### Point defects in crystals that contain gallium: change in volume per atom, maximum gap near the Fermi level and distance to the site's neighbours

Values of change in volume per atom, maximum gap near the Fermi level and distance to the site's neighbours for 11 point defects in crystals that contain gallium follow. They were calculated with LDA in SIESTA.

```
crystal     crystal structure                      defect  change in volume (%)  max. gap near the Fermi level (eV)  mean distance to neighbours (Å)
GaIn3P4                 P-43m                    12.5% Te                 5.528                                0.46                             2.79
AlGa2In2N5               Imm2                       20% C                 2.640                                0.74                             2.07
ScAlGa2O6                  R3                     16.7% N                 2.450                                3.01                             2.02
Ga5As4P                   R3m                    6.25% Bi                 1.748                                0.31                             2.60
Ga3In4AsP6                 Cm                    12.5% Pb                 1.728                                0.28                             2.68
GaIn3N4                 P-43m  Mg-doped, cell of 32 atoms                 0.924                                0.31                             2.09
Ga4As3P                 P-43m  Si-doped, cell of 32 atoms                 0.415                                0.81                             2.37
GaAlN2                  P-4m2                    12.5% Ge                 0.404                                3.05                             1.89
ZnGaInTe4                 I-4  Li-doped, cell of 35 atoms                -0.493                                0.92                             2.70
GaAlSb2                   R3m                    14.3% Zn                -0.507                                0.48                             2.61
GaInP2                  P-4m2                      25% Si                -0.515                                0.67                             2.31
```

GaIn3P4 with 12.5% Te has the largest change in volume per atom (5.528 %), GaInP2 with 25% Si the smallest change in volume per atom (-0.515 %). Change in volume per atom and maximum gap near the Fermi level show no clear relation in this table.